Sulfur-doped crystals: change in volume per atom and maximum gap near the Fermi level

Calculated values of change in volume per atom and maximum gap near the Fermi level for 8 sulfur-doped crystals are collected in the table. The calculations used PBEsol in the unnamed plane-wave code.

```
crystal     crystal structure                     defect  change in volume (%)  max. gap near the Fermi level (eV)
Ba2ZrO4                I4/mmm  S-doped, cell of 35 atoms                 4.152                                2.74
Sc6InN7                  C2/m  S-doped, cell of 28 atoms                 3.651                                0.44
LiNbO3                    R3c  S-doped, cell of 40 atoms                 3.644                                2.01
ScVO4                I4_1/amd  S-doped, cell of 36 atoms                 3.180                                1.93
KNbO3                    P4mm  S-doped, cell of 40 atoms                 3.150                                0.94
Ba3SrTa2O9             P6_3/m  S-doped, cell of 30 atoms                 1.264                                2.94
Cd2As3I                  C2/c  S-doped, cell of 36 atoms                −2.307                                0.70
Ag4I3Br                  P3m1  S-doped, cell of 32 atoms                −2.933                                0.93
```

At the top of the range, S-doped Ba2ZrO4 reaches a change in volume per atom of 4.152 %. At the bottom stands S-doped Ag4I3Br with −2.933 %. Comparing the maximum gap near the Fermi level with the change in volume per atom row by row gives no clear pattern. The maximum gap near the Fermi level hardly separates S-doped KNbO3 (0.94 eV) from S-doped Ag4I3Br (0.93 eV). Their change in volume per atom, however, does: 3.150 % for S-doped KNbO3 and −2.933 % for S-doped Ag4I3Br. For the 5 crystals that contain oxygen, the mean change in volume per atom comes to 3.078 %. The other crystals give a mean of −0.530 %.